## Crystals of space group Cmmm and their calculated net spin moment per atom and density of states near the Fermi level

Calculated values of the net spin moment per atom and density of states near the Fermi level are reported for 12 crystals of space group Cmmm. All calculations were performed with VASP at the PBEsol level. Structural relaxation was performed separately, using PBE, before the properties were computed.

```
crystal   net moment per atom (μB)  DOS within 0.2 eV of the Fermi level (states/eV per atom)
Fe4Ni3Pt                       1.6                                                       0.64
TiRuO4                         0.2                                                       0.57
FeRu                           1.6                                                       1.36
Mn2Co2N                        1.4                                                       0.74
Fe4Co3Ni                       2.1                                                       1.04
Fe3Co2Pt                       2.0                                                       1.02
VGeO4                          0.2                                                       0.50
TiVO4                          0.2                                                       0.48
VTeO                           0.5                                                       0.76
Fe7Pd                          2.2                                                       0.93
Fe4Co3Pt                       2.1                                                       1.02
NbRuO4                         0.2                                                       0.60
```

The densities of states near the Fermi level range from 0.48 states/eV per atom for TiVO4 to 1.36 states/eV per atom for FeRu. Crystals with a higher density of states near the Fermi level tend to show a larger net spin moment per atom as well. An exception is provided by FeRu and Fe7Pd: FeRu has the higher density of states near the Fermi level (1.36 states/eV per atom against 0.93 states/eV per atom), yet its net spin moment per atom is smaller (1.6 μB against 2.2 μB). Averaged over the 6 crystals that contain iron, the density of states near the Fermi level amounts to 1.00 states/eV per atom. The average over the rest of the table is 0.61 states/eV per atom.